# Selected crystals with the zinc-blende structure and their calculated shear modulus, lattice parameter a and elastic constant C12

The table below lists the shear modulus, lattice parameter a and elastic constant C12 of 10 crystals with the zinc-blende structure. All values were calculated with r2SCAN+D4 in VASP.

```
crystal,shear modulus (GPa),a (Å),C12 (GPa)
CdTe,13.89,6.530,37
MgTe,13.55,6.437,33
GaBi,23.35,6.325,33
CdSe,14.72,6.115,48
ZnSe,27.70,5.642,55
BeTe,43.13,5.640,40
MgS,21.15,5.635,55
BeSe,57.17,5.150,54
BeS,70.06,4.856,67
BeO,166.63,3.791,155
```

The table shows a tendency for the shear modulus to decrease as the lattice parameter a increases, such that crystals with a larger lattice parameter a mostly have a lower shear modulus. A counterexample is provided by ZnSe and MgS. With a lattice parameter a of 5.642 Å, ZnSe exceeds the 5.635 Å of MgS in this respect, yet its shear modulus is higher: 27.70 GPa, as opposed to 21.15 GPa for MgS. Descending one group of the periodic table in a single element gives the series BeO 166.63 GPa, BeS 70.06 GPa, BeSe 57.17 GPa, BeTe 43.13 GPa, along which the shear modulus decreases throughout.